### Table: band gap and mean nearest-neighbour distance of crystals that contain lithium

The table lists band gap and mean nearest-neighbour distance for 8 crystals that contain lithium. All values were calculated with LDA in ABINIT.

```
crystal,band gap (eV),mean nearest-neighbour distance (Å)
LiPd2Si (Heusler),0.00,2.52
LiCu2Si (Heusler),0.00,2.43
Li3P (P6_3/mmc),0.51,2.42
LiCdP (half-Heusler),0.69,2.58
LiGaC (half-Heusler),1.02,2.11
Li2TaNbO6 (Fm-3m),1.99,2.11
LiTaO3 (P4/mbm),2.44,2.03
Li8GeO6 (P6_3cm),3.89,1.85
```

Mean nearest-neighbour distance and band gap tend to move in opposite directions. Where the mean nearest-neighbour distance is larger, the band gap is usually smaller. LiCdP and LiCu2Si are one exception. The mean nearest-neighbour distance of LiCdP is larger (2.58 Å against 2.43 Å). But its band gap is larger (0.69 eV against 0.00 eV). Consider the 3 crystals that contain oxygen. On average their band gap is 2.77 eV. The remaining crystals average 0.44 eV.

Measured band gaps are usually larger than those from LDA.